Please find below the net spin moment per atom and band gap of 9 crystals of three elements, which I calculated with HSEsol in VASP. The crystal structures had been relaxed beforehand with r2SCAN. The mean atomic mass in the table is not a result of the calculations. It follows directly from the formula.

\begin{tabular}{lrrrr}
\hline
crystal & structure & net moment per atom (μB) & band gap (eV) & mean atomic mass (u) \\
\hline
RbFeCl3 & P6\_3/mmc & 0.800 & 2.9 & 50 \\
Sr2MnO3 & C2/c & 0.833 & 2.3 & 46 \\
Y3TiO6 & P-62m & 0.094 & 0.0 & 41 \\
Mn3TeO6 & R-3 & 1.500 & 1.9 & 39 \\
MnCuO2 & P-1 & 0.000 & 2.0 & 38 \\
Mn3MoO6 & R-3 & 1.500 & 1.2 & 36 \\
MnGeO3 & R3c & 1.000 & 2.2 & 35 \\
TiMnO3 & R-3 & 1.000 & 3.1 & 30 \\
Na2MnO3 & C2/m & 0.500 & 3.3 & 25 \\
\hline
\end{tabular}

The net spin moment per atom does not follow the mean atomic mass in any clear way here.